Table of mean nearest-neighbour distance and formation energy for crystals that contain silicon

We calculated the mean nearest-neighbour distance and formation energy of 21 crystals that contain silicon with MACE-MPA-0, using MACE, and list them in the following table. The mean atomic mass is taken from the formulas. It is not an output of the calculations.

```
crystal,structure,mean nearest-neighbour distance (Å),formation energy (eV/atom),mean atomic mass (u)
MgSiN2,I-42d,1.85,-1.204,20.10
Si3GeO8,P1,1.64,-2.643,23.74
Si2SnCO8,Pmmm,1.78,-1.403,26.24
Si3SnO8,P-4,1.66,-2.581,27.58
Si3Ge3N8,Imm2,1.86,-0.481,29.59
Si14GeSn,P-42m,2.40,0.043,36.53
ZrHfSi2O8,I-4m2,1.73,-3.323,37.82
CdSiN2,P-6m2,2.17,0.604,42.13
VCoRuSi6,I4mm,2.39,-0.274,42.16
Ti2Si3Sn2C3,R3m,2.13,0.235,45.34
V4GaNi4Si3,P-43m,2.37,-0.272,49.38
Co4Ni4Si5Ge3,Pm,2.31,-0.433,51.80
V3CoNi3Si,Pm,2.44,-0.257,51.99
CoAgSi2,Pmn2_1,2.34,0.024,55.74
Nb3NiSi4,Pm,2.42,-0.475,56.22
Ti2SiPb3O9,P4/mmm,2.07,-2.274,59.29
Zr4Si5Ge3,Cm,2.61,-0.627,60.27
YRu2Si2,I4/mmm,2.55,-0.916,69.44
PtIrRu3Si5,P4mm,2.55,-0.476,83.09
Fe7RhRe4Si4,P-43m,2.42,-0.012,84.44
TaWSi2,Pmc2_1,2.49,-0.182,105.24
```

The mean atomic mass is usually higher where the mean nearest-neighbour distance is larger. Exceptions exist. One is Si14GeSn, whose mean nearest-neighbour distance of 2.40 Å is larger than the 2.07 Å of Ti2SiPb3O9, while its mean atomic mass of 36.53 u is lower than the 59.29 u of Ti2SiPb3O9. These results do not establish that every crystal listed can be made. Some exist only as computed structures.